We list 12 phosphorus vacancies in the table below. Each row shows the defect formation energy and maximum gap near the Fermi level of one crystal. These values were computed with r2SCAN in VASP 6.6.1.

| crystal | crystal structure | defect | defect formation energy (eV) | max. gap near the Fermi level (eV) |
|---|---|---|---|---|
| Al5Ga2InAs2P6 | P1 | P vacancy (site 3 of 6), cell of 31 atoms | 4.397 | 0.40 |
| Al4AsP3 | Pm | P vacancy (site 1 of 3), cell of 31 atoms | 4.906 | 0.91 |
| Ga3In3AsP5 | P3m1 | P vacancy (site 4 of 5), cell of 35 atoms | 2.807 | 0.47 |
| Al2In3AsP4 | Cm | P vacancy (site 2 of 4), cell of 29 atoms | 3.206 | 0.52 |
| In5AsP4 | Cm | P vacancy (site 2 of 4), cell of 29 atoms | 2.994 | 0.70 |
| AlGaIn2AsP3 | Amm2 | P vacancy (next to 1 Al, 1 Ga and 2 In), cell of 31 atoms | 3.238 | 0.58 |
| CaLiP | P-62m | P vacancy (next to 3 Ca and 6 Li), cell of 26 atoms | 4.675 | 0.62 |
| Cu2WP2Cl2 | – | P vacancy, sheet, cell of 27 atoms | 1.540 | 0.39 |
| Al3As2P | I-4m2 | P vacancy, cell of 29 atoms | 4.894 | 1.19 |
| KNiPS4 | P4_2/mnm | P vacancy, cell of 27 atoms | 3.602 | 0.47 |
| Al2InP3 | Pmm2 | P vacancy (site 3 of 4), cell of 23 atoms | 3.973 | 0.72 |
| Ga4In3As2P5 | Cm | P vacancy (site 3 of 5), cell of 27 atoms | 2.943 | 0.25 |

In most cases, the crystal with the higher defect formation energy also has the larger maximum gap near the Fermi level. The P vacancy in Al5Ga2InAs2P6 and the P vacancy in In5AsP4 form an exception. The P vacancy in Al5Ga2InAs2P6 has the higher defect formation energy of the two, with 4.397 eV against 2.994 eV. Its maximum gap near the Fermi level, however, is smaller, with 0.40 eV against 0.70 eV. In defect formation energy, the P vacancy in In5AsP4 and the P vacancy in Ga4In3As2P5 hardly differ (2.994 eV and 2.943 eV). In maximum gap near the Fermi level they differ clearly (0.70 eV and 0.25 eV). These defects are uncharged. Their energies refer to atoms exchanged with the pure elements.